# The elastic constant C44, mean nearest-neighbour distance, shear modulus and elastic constant C11 of crystals of space group F-43m

What follows is a table of 8 crystals of space group F-43m, each given with its elastic constant C44, mean nearest-neighbour distance, shear modulus and elastic constant C11. None of these figures was measured: they come from calculations with PBEsol, carried out in VASP.

| crystal | C44 (GPa) | mean nearest-neighbour distance (Å) | shear modulus (GPa) | C11 (GPa) |
|---|---|---|---|---|
| Si7SnC8 | 210 | 1.902 | 163.14 | 356 |
| LaTiAlPbO6 | 125 | 2.068 | 110.57 | 320 |
| TiAlFeCo | 132 | 2.484 | 133.60 | 388 |
| Li2GaRh | 65 | 2.561 | 39.10 | 116 |
| InCu4Ag | 53 | 2.589 | 42.83 | 172 |
| MgTiGaIr | 116 | 2.675 | 60.87 | 191 |
| Li2AlAg | 52 | 2.696 | 30.72 | 74 |
| LiMgPdSn | 70 | 2.783 | 41.63 | 109 |

Where the mean nearest-neighbour distance is larger, the elastic constant C11 is generally lower. The tendency does not hold everywhere. For MgTiGaIr, the mean nearest-neighbour distance is 2.675 Å, above the 2.561 Å of Li2GaRh, but the elastic constant C11 of MgTiGaIr, 191 GPa, is higher than that of Li2GaRh, 116 GPa. Of all the entries, LiMgPdSn shows the largest mean nearest-neighbour distance and Si7SnC8 the smallest: 2.783 Å against 1.902 Å.